For 12 crystals that contain hydrogen, the mean nearest-neighbour distance and band gap were obtained from PBEsol calculations carried out with Quantum ESPRESSO, and the results are collected in the following table. Mean atomic masses are fixed by the chemical formula and therefore require no calculation.

```
crystal,mean nearest-neighbour distance (Å),band gap (eV),mean atomic mass (u)
BaSrH3NO6 (P-6),1.3603,2.8,28.2
InCuH2O2 (C2),1.3724,0.0,35.4
NaHO (Pbcm),1.4425,3.4,13.3
AgHF2 (R-3m),1.4712,1.4,36.7
KHO (R3m),1.4986,3.5,18.7
CoH3 (ReO3 type),1.5489,0.0,15.5
CuH (wurtzite),1.7073,0.6,32.3
LiTaNbHO6 (R3),1.7498,2.9,37.8
TaVH (Cm),1.8247,0.0,77.6
Cs2MnH3F3 (Fmm2),1.9891,1.5,42.3
SrGaGeH (P3m1),2.1103,0.4,57.7
GaSnPbH (P3m1),2.1697,0.0,99.2
```

A larger mean nearest-neighbour distance is usually accompanied by a higher mean atomic mass in this table. An exception is CoH3 compared with InCuH2O2. Its mean nearest-neighbour distance is larger: 1.5489 Å versus 1.3724 Å. Its mean atomic mass is lower: 15.5 u versus 35.4 u. Among the crystals in the table, GaSnPbH has the largest mean nearest-neighbour distance, at 2.1697 Å, while BaSrH3NO6 has the smallest, at 1.3603 Å.